**Calculated net spin moments per atom for crystals that contain lead**

Calculated net spin moments per atom for 10 crystals that contain lead (WC, FLEUR MaX-R8.1). Geometries: taken from a prior relaxation with PBEsol. Unlike the other columns, the mean atomic mass follows from the formula alone.

| crystal | structure | net moment per atom (μB) | mean atomic mass (u) |
|---|---|---|---|
| ZrRuPb2O6 | Fm-3m | 0.2 | 70.27 |
| MnCdFePb | P4mm | 1.5 | 107.60 |
| MnHg2Pb2 | Fmmm | 0.5 | 174.10 |
| NdAuPb | P6_3/mmc | 1.2 | 182.80 |
| HfFe2PbO6 | R32 | 0.6 | 59.34 |
| Sr2RuPbO6 | I4/m | 0.2 | 57.95 |
| RuPbO3 | cubic perovskite | 0.3 | 71.25 |
| YRu3Pb2 | P6/mmm | 0.1 | 134.42 |
| NdAuPb | P6_3mc | 1.1 | 182.80 |
| EuPb3 | P4/mmm | 0.0 | 193.39 |

Range of net spin moment per atom: from 0.0 μB for EuPb3 up to 1.5 μB for MnCdFePb. In this table the mean atomic mass and the net spin moment per atom show no clear relation.